Collected below are the defect formation energy and maximum gap near the Fermi level of 13 cadmium interstitials, obtained from PBEsol calculations carried out with GPAW 26.7.0.

```json
[
  {"crystal": "CdHgTeS", "crystal structure": "R3m", "defect": "Cd interstitial, cell of 29 atoms", "defect formation energy (eV)": 0.66, "max. gap near the Fermi level (eV)": 0.3},
  {"crystal": "In2CdSe4", "crystal structure": "I-4", "defect": "Cd interstitial, cell of 36 atoms", "defect formation energy (eV)": 1.34, "max. gap near the Fermi level (eV)": 0.7},
  {"crystal": "Rb2CdCl4", "crystal structure": "I4/mmm", "defect": "Cd interstitial, cell of 36 atoms", "defect formation energy (eV)": 1.39, "max. gap near the Fermi level (eV)": 1.6},
  {"crystal": "CdHgSeS", "crystal structure": "R3m", "defect": "Cd interstitial, cell of 29 atoms", "defect formation energy (eV)": 1.54, "max. gap near the Fermi level (eV)": 0.5},
  {"crystal": "ZnCd3Te4", "crystal structure": "P-43m", "defect": "Cd interstitial, cell of 33 atoms", "defect formation energy (eV)": 1.67, "max. gap near the Fermi level (eV)": 0.5},
  {"crystal": "Cd2SeS", "crystal structure": "P3m1", "defect": "Cd interstitial, cell of 37 atoms", "defect formation energy (eV)": 1.81, "max. gap near the Fermi level (eV)": 0.3},
  {"crystal": "CdBiBrO2", "crystal structure": "P2_1/m", "defect": "Cd interstitial, cell of 31 atoms", "defect formation energy (eV)": 1.94, "max. gap near the Fermi level (eV)": 1.1},
  {"crystal": "CdZnS2", "crystal structure": "R3m", "defect": "Cd interstitial, cell of 29 atoms", "defect formation energy (eV)": 2.70, "max. gap near the Fermi level (eV)": 0.7},
  {"crystal": "Zn3Cd2S5", "crystal structure": "R3m", "defect": "Cd interstitial, cell of 31 atoms", "defect formation energy (eV)": 2.82, "max. gap near the Fermi level (eV)": 0.7},
  {"crystal": "Al2CdSe4", "crystal structure": "I-4", "defect": "Cd interstitial, cell of 36 atoms", "defect formation energy (eV)": 2.89, "max. gap near the Fermi level (eV)": 1.9},
  {"crystal": "MgZn2CdO4", "crystal structure": "P3m1", "defect": "Cd interstitial, cell of 33 atoms", "defect formation energy (eV)": 2.89, "max. gap near the Fermi level (eV)": 0.3},
  {"crystal": "Al2CdS4", "crystal structure": "spinel", "defect": "Cd interstitial, cell of 29 atoms", "defect formation energy (eV)": 3.27, "max. gap near the Fermi level (eV)": 1.3},
  {"crystal": "CdS", "crystal structure": "wurtzite", "defect": "Cd interstitial, cell of 37 atoms", "defect formation energy (eV)": 3.39, "max. gap near the Fermi level (eV)": 0.6}
]
```

Across these crystals, maximum gap near the Fermi level and defect formation energy appear to vary independently of one another.